**Crystals of space group I4mm that contain oxygen: band gaps**

This table holds calculated values of the band gaps for 9 crystals of space group I4mm that contain oxygen. The calculations were done in SIESTA at the LDA level. All structures had first been relaxed with PBE, and the calculations were then done on those structures. We should keep in mind that the mean atomic mass comes from the formula alone, not from the calculations.

| crystal | mean atomic mass (u) | band gap (eV) |
|---|---|---|
| TiWO5 | 45 | 0.56 |
| TaSbO5 | 55 | 1.43 |
| SrCaTiO4 | 34 | 1.81 |
| SrCaVO4 | 35 | 0.00 |
| Fe2NiNO | 40 | 0.00 |
| SrYGaO4 | 44 | 3.66 |
| BaSrIrO4 | 69 | 0.00 |
| HfWO5 | 63 | 1.29 |
| WSnO5 | 55 | 1.70 |

If we compare the mean atomic mass with the band gap, no consistent pattern appears for these crystals.

We should remember that LDA tends to give band gaps below the measured values.